Computed volume per atom and density of selected crystals of space group R-3m

We calculated the volume per atom and density of 13 crystals of space group R-3m with PBE in the unnamed code, and the table summarizes the results. No calculation was needed for the mean atomic mass, since it follows from the formula.

```
crystal,volume per atom (Å³),density (g/cm³),mean atomic mass (u)
H3C2,6.5,1.4,5.41
B6N,7.5,2.5,11.27
LiSi2B3,12.2,2.2,15.92
Mg5SiN2,18.1,2.0,22.20
Mg2Ti2O3,10.7,4.2,27.48
MnO,11.5,5.1,35.47
Ca2ZrN2,27.1,2.4,39.88
NaSr,48.6,1.9,55.30
Hf3SnS8,23.9,5.3,75.89
Hf3N4,12.2,11.5,84.50
Cd8H,21.1,7.9,100.03
Hf4C,19.0,12.7,145.19
CaPb2,35.0,7.2,151.49
```

Crystals with a larger volume per atom mostly have a higher mean atomic mass as well, though this is a tendency and not a strict rule. The trend does not hold for NaSr and Hf4C. The volume per atom is 48.6 Å³ for NaSr and 19.0 Å³ for Hf4C, while the mean atomic mass is 55.30 u and 145.19 u respectively, so the mean atomic mass of NaSr is lower. Of all the crystals listed, NaSr has the largest volume per atom, at 48.6 Å³. The smallest value belongs to H3C2, at 6.5 Å³.